The table below gives the calculated formation energy, mean nearest-neighbour distance and density of 11 crystals that contain oxygen, obtained with SevenNet-l3i5 in SevenNet. The mean atomic mass is not a calculated result but follows from the formula.

```
crystal	mean atomic mass (u)	formation energy (eV/atom)	mean nearest-neighbour distance (Å)	density (g/cm³)
LaYAl2O6 (I-42m)	37.8	-3.28	2.02	5.82
LaScTa2O8 (I-4)	56.1	-3.14	1.97	7.28
BaHfAl2O6 (Imm2)	46.6	-2.92	2.00	6.90
TiO2 (P4_2/nmc)	26.6	-2.92	1.89	4.36
TaNbO4F2 (Pmmm)	47.0	-2.77	1.98	4.96
BaZrNbPbO6 (Pmm2)	62.5	-2.56	2.21	7.04
LiHf2BiO6 (P4/mmm)	66.9	-2.55	2.20	8.12
NaTa2HO6 (R3)	48.2	-2.21	1.84	6.27
Si2GeCO8 (P3)	22.4	-1.98	1.53	2.64
BaRu2PbO6 (P4/nbm)	64.3	-1.31	2.14	8.17
SbO2 (I4_1/amd)	51.3	-1.19	2.15	5.40
```

In most cases a crystal with a higher density also has a higher mean atomic mass. Compare BaHfAl2O6 and SbO2: 6.90 g/cm³ against 5.40 g/cm³ for the density, but 46.6 u against 51.3 u for the mean atomic mass, so the mean atomic mass of BaHfAl2O6 is lower despite its higher density. SbO2 is less dense than BaHfAl2O6 despite its heavier atoms, because they take up more room (15.75 Å³ per atom against 11.21 Å³). Of the crystals listed, 3 contain barium. Their mean density is 7.37 g/cm³, compared with 5.61 g/cm³ for the rest.